**Computed band gaps for selected crystals that contain oxygen**

For this exercise, the band gaps of 8 crystals that contain oxygen were calculated with PW91, using GPAW, and collected in the table below. All crystal structures had been relaxed beforehand with r2SCAN. The column for mean atomic mass did not come from the calculations. It was worked out from the formula.

```
crystal	band gap (eV)	mean atomic mass (u)
WMoO6 (Cmmm)	0.3	47.0
VPbO3 (P4mm)	0.4	61.2
Si3GeO8 (P3)	4.9	23.7
KHf2BiO6 (Pmm2)	3.4	70.1
CaGeCO (P3m1)	0.0	35.2
HfO2 (P4_2/mnm)	4.0	70.2
Hf2TiPb3O9 (Pm)	2.6	78.0
V2Mn2O7 (C2/m)	0.1	29.4
```

We found no clear connection between band gap and mean atomic mass among these crystals. Taking only the 3 crystals that contain hafnium, we obtained a mean band gap of 3.3 eV, compared with 1.1 eV for all others. At one end of the range stood Si3GeO8, with a band gap of 4.9 eV, the largest band gap in the table. At the other end stood CaGeCO, with 0.0 eV. As is usual for PW91, the calculated band gaps were likely smaller than measured ones. It should be kept in mind that calculations like these do not show whether all of these crystals can be made. Some exist only on paper.